# Results for films that contain scandium: ionisation energy and surface energy

Listed below are the ionisation energy and surface energy of 11 films that contain scandium, each of them calculated at the r2SCAN+rVV10 level with the unnamed code.

\begin{tabular}{lrrrr}
\hline
crystal & crystal structure & film & ionisation energy (eV) & surface energy (J/m²) \\
\hline
Y2ScGaN4(11-20) & R3m & 4.9 Å & 3.408 & 2.6 \\
ScN(110) & zinc blende & 8.6 Å & 3.728 & 1.9 \\
YScInN3(110) & I4mm & 7.0 Å & 3.818 & 1.2 \\
ScInN2(110) & P4/mmm & 6.8 Å & 3.865 & 1.3 \\
YSc2In2N5(010) & Imm2 & 6.9 Å & 4.049 & 1.3 \\
Ba3Sc2O6(101) & I4/mmm & 12.1 Å & 4.402 & 1.0 \\
ScIn2Cu3O6(010) & C2/m & 4.9 Å & 4.561 & 1.3 \\
Sc2GeTe3Se(010) & Imm2 & 14.5 Å & 4.621 & 0.5 \\
ScAlN2(010) & Pna2\_1 & 10.3 Å & 4.775 & 2.1 \\
ScAl2InO6(010) & P2\_1/c & 7.7 Å & 6.051 & 1.5 \\
ScInO3(0001) & R-3 & 18.9 Å & 6.429 & 1.6 \\
\hline
\end{tabular}

Of all the crystals listed, ScInO3(0001) shows the highest ionisation energy (6.429 eV), while the lowest ionisation energy belongs to Y2ScGaN4(11-20) (3.408 eV). For the crystals considered here, knowing the ionisation energy says little about the surface energy, as no consistent relation between them can be seen. Averaging the ionisation energy separately gives 5.361 eV for the 4 crystals that contain oxygen and 4.038 eV for the rest of the table.